**Films with (100) faces, with calculated ionisation energy, electron affinity and band gap**

This table lists the ionisation energy, electron affinity and band gap of 8 films with (100) faces. All values were calculated with PBE in Quantum ESPRESSO.

```
crystal,crystal structure,film,ionisation energy (eV),electron affinity (eV),band gap (eV)
YSc2InN4(100),I-4m2,11.7 Å,3.731,2.9,0.9
Rb2S3(100),Cmc2_1,3.8 Å,4.481,2.9,1.6
Al2GaIn2Sb5(100),Imm2,9.1 Å,4.699,3.9,0.8
Al2GaAs2P(100),Imm2,8.0 Å,5.369,4.1,1.2
CdHg4S5(100),I-4m2,6.4 Å,5.606,4.7,0.9
LaTaSi2O8(100),I-4m2,3.5 Å,6.635,4.9,1.8
Ga2O3(100),C2/m,12.1 Å,7.039,5.0,2.0
TeO3(100),Pnma,13.2 Å,8.884,8.5,0.4
```

If you separate the 3 crystals that contain oxygen from the others, their mean electron affinity is 6.1 eV, against 3.7 eV for the remainder. As a rule, the ionisation energy is higher where the electron affinity is larger. This is a tendency, not a strict law.